### Table of ionisation energy, minimum direct gap and surface energy relative to the bulk and H2 for films that contain silicon

We calculated the ionisation energy, minimum direct gap and surface energy relative to the bulk and H2 of 9 films that contain silicon with PBE as implemented in SIESTA, and the values are collected in the table.

```
crystal         crystal structure              film  ionisation energy (eV)  minimum direct gap (eV)  surface energy against bulk and H2 (J/m²)
SiSn(001)                    Pmma  12.2 Å, H-capped                     4.4                    0.303                                       0.66
SiGe2Sn(11-20)                R3m   8.3 Å, H-capped                     4.5                    1.280                                       0.13
Si2Sn(11-20)                 P3m1   8.3 Å, H-capped                     4.6                    1.259                                       0.06
Si3GeSn2(010)                  Cm   6.2 Å, H-capped                     4.7                    1.276                                       0.09
Si2Ge3Sn(100)               I-4m2   4.0 Å, H-capped                     4.7                    1.441                                       0.15
Si2GeSn(11-20)                R3m   6.2 Å, H-capped                     4.7                    1.488                                       0.05
SiGe3(11-20)                  R3m   4.0 Å, H-capped                     4.9                    2.239                                       0.17
SiGe(110)             zinc blende   4.0 Å, H-capped                     5.0                    2.256                                       0.12
SiC(110)              zinc blende   6.2 Å, H-capped                     5.2                    2.502                                      -0.18
```

With 5.2 eV, SiC(110) showed the highest ionisation energy of all entries. At the other end, the ionisation energy of SiSn(001) was 4.4 eV. The ionisation energy tended to be higher where the minimum direct gap was larger, with some exceptions. The trend was broken by SiGe2Sn(11-20) and Si2Sn(11-20): although the minimum direct gap was larger for SiGe2Sn(11-20) (1.280 eV) than for Si2Sn(11-20) (1.259 eV), the ionisation energy of SiGe2Sn(11-20) was lower, at 4.5 eV against 4.6 eV. A mean ionisation energy of 4.6 eV was found for the 6 crystals that contain tin, against 5.0 eV for the others.